We calculated the maximum atomic spin moments of 11 crystals that contain antimony. The method was PW91, and the program was GPAW 26.7.0. The crystal structures were relaxed beforehand with PBE. Unlike the other columns, the mean atomic mass follows directly from the formula.

```json
[
  {"crystal": "Mn2BiSb", "structure": "P-6m2", "mean atomic mass (u)": 110.2, "max. spin moment of an atom (μB)": 3.4},
  {"crystal": "MnSb", "structure": "NiAs type", "mean atomic mass (u)": 88.3, "max. spin moment of an atom (μB)": 3.1},
  {"crystal": "CrSb", "structure": "NiAs type", "mean atomic mass (u)": 86.9, "max. spin moment of an atom (μB)": 2.7},
  {"crystal": "CrSb", "structure": "P6_3/mmc", "mean atomic mass (u)": 86.9, "max. spin moment of an atom (μB)": 3.0},
  {"crystal": "Mn4Sb3As", "structure": "P-6m2", "mean atomic mass (u)": 82.5, "max. spin moment of an atom (μB)": 3.2},
  {"crystal": "Mn2SbAs", "structure": "P-6m2", "mean atomic mass (u)": 76.6, "max. spin moment of an atom (μB)": 2.9},
  {"crystal": "MnCo2Sb", "structure": "Heusler", "mean atomic mass (u)": 73.6, "max. spin moment of an atom (μB)": 3.4},
  {"crystal": "Mn4SbAs3", "structure": "P-6m2", "mean atomic mass (u)": 70.8, "max. spin moment of an atom (μB)": 3.0},
  {"crystal": "TiMn2Co4Sb", "structure": "P4/mmm", "mean atomic mass (u)": 64.4, "max. spin moment of an atom (μB)": 3.4},
  {"crystal": "Fe4SbP", "structure": "P4mm", "mean atomic mass (u)": 62.7, "max. spin moment of an atom (μB)": 2.4},
  {"crystal": "Fe2BiSbO6", "structure": "Cm", "mean atomic mass (u)": 53.8, "max. spin moment of an atom (μB)": 3.8}
]
```

The maximum atomic spin moment does not follow the mean atomic mass in any clear way here. Fe2BiSbO6 has the largest maximum atomic spin moment in the table, 3.8 μB. Fe4SbP has the smallest, 2.4 μB.